The minimum direct gaps were calculated for 7 crystals of space group Pnnm. The method is HSE06@PBE. The program is GPAW. Relaxation of the structures was done earlier, with PBE. The mean atomic mass comes from the formula, not from the calculations.

```
crystal   mean atomic mass (u)  minimum direct gap (eV)
La4N2O3                  70.18                    3.499
InSe                     96.90                    1.798
Al2O3                    20.39                    5.138
PtO2                     75.69                    1.908
Mg3B2O6                  17.32                    7.351
Mg3B2S6                  26.08                    3.062
Mg3B2Se6                 51.67                    2.369
```

The largest value of the minimum direct gap is 7.351 eV, for Mg3B2O6. The smallest is 1.798 eV, for InSe. Crystals with a larger minimum direct gap mostly have a lower mean atomic mass.

Compare La4N2O3 and Mg3B2S6. La4N2O3 has a larger minimum direct gap, 3.499 eV against 3.062 eV. Yet its mean atomic mass is higher, 70.18 u against 26.08 u. Mean minimum direct gap of the 4 crystals that contain oxygen: 4.474 eV. Mean minimum direct gap of the others: 2.410 eV.